Computed volume per atom and density for a set of crystals of four elements

For 11 crystals of four elements, the volume per atom and density were calculated with PBE, using GPAW 26.7.0. The table collects the results. Mean atomic masses are given by the formula of each crystal and are not results of the calculations.

| crystal | structure | mean atomic mass (u) | volume per atom (Å³) | density (g/cm³) |
|---|---|---|---|---|
| RbKIBr | P4/mmm | 82.8 | 45.1 | 3.1 |
| Si2Ge2SnC | Imm2 | 55.4 | 19.7 | 4.7 |
| AlGa3Sb3As | Amm2 | 84.5 | 28.3 | 5.0 |
| SnGeSiC | Cm | 57.9 | 18.8 | 5.1 |
| TiAlCoNi | Pmmm | 48.1 | 12.6 | 6.3 |
| Ba2TiSnO6 | P4/mmm | 53.7 | 13.8 | 6.5 |
| Nb3Al2Mo3C4 | P-3m1 | 55.7 | 12.9 | 7.2 |
| Nb5MoB3C3 | P3m1 | 52.4 | 11.6 | 7.5 |
| W3MoSi7Ge | I4mm | 76.4 | 13.9 | 9.1 |
| Ta3Nb3C2N4 | Pm | 75.1 | 11.8 | 10.6 |
| LuRe2SiC | Cmcm | 117.5 | 15.4 | 12.7 |

Crystals with a larger volume per atom mostly have a lower density. Compare LuRe2SiC with TiAlCoNi: a larger volume per atom for LuRe2SiC (15.4 Å³ against 12.6 Å³) comes with a higher density (12.7 g/cm³ against 6.3 g/cm³). LuRe2SiC is denser than TiAlCoNi although its volume per atom is larger. The reason is atomic mass: the atoms of LuRe2SiC average 117.5 u, against 48.1 u for TiAlCoNi. Density is mean atomic mass over volume per atom, so the heavier atoms outweigh the extra room. RbKIBr has the largest volume per atom in the table, 45.1 Å³, and Nb5MoB3C3 has the smallest, at 11.6 Å³. Among the 3 crystals that contain niobium, the mean volume per atom is 12.1 Å³. The other crystals give a mean of 20.9 Å³.